Each row holds one of 8 crystals of space group P-6. The columns give the minimum optical phonon frequency, maximum zone-centre phonon frequency without LO shift, density and lattice parameter a, calculated with PBE in the unnamed plane-wave code.

| crystal | min. optical phonon at Γ (cm⁻¹) | max. phonon at Γ, no LO shift (cm⁻¹) | density (g/cm³) | a (Å) |
|---|---|---|---|---|
| Hf3Ge3N8 | 67 | 839.4 | 6.8 | 8.595 |
| Ti3Sn3N8 | 61 | 792.9 | 4.7 | 8.640 |
| CaCuGeSe3 | -116 | 251.7 | 4.8 | 6.664 |
| CaZnGeSe3 | -130 | 175.8 | 4.5 | 6.907 |
| CaHgGeSe3 | 30 | 296.6 | 4.7 | 7.134 |
| CaMgGeSe3 | -140 | 205.5 | 4.0 | 6.957 |
| Zr3Sn3N8 | 56 | 757.2 | 5.1 | 8.963 |
| Si3Ge3N8 | 137 | 958.4 | 4.2 | 7.891 |

In most cases, the crystal with the higher maximum zone-centre phonon frequency without LO shift also has the higher minimum optical phonon frequency. Some pairs break this pattern. Against the trend, the minimum optical phonon frequency of CaMgGeSe3 is lower than that of CaZnGeSe3, at -140 cm⁻¹ against -130 cm⁻¹. This holds although the maximum zone-centre phonon frequency without LO shift of CaMgGeSe3 is higher, at 205.5 cm⁻¹ against 175.8 cm⁻¹. For the 4 crystals that contain calcium, the minimum optical phonon frequency averages -89 cm⁻¹. For all others it averages 80 cm⁻¹. PBE usually gives volumes slightly larger than measured. Densities are therefore slightly too low. Imaginary phonon frequencies are listed here as negative values. Where one occurs, the structure is not stable in this form. Some crystals in this list exist only on paper. The calculations do not show whether they can be made.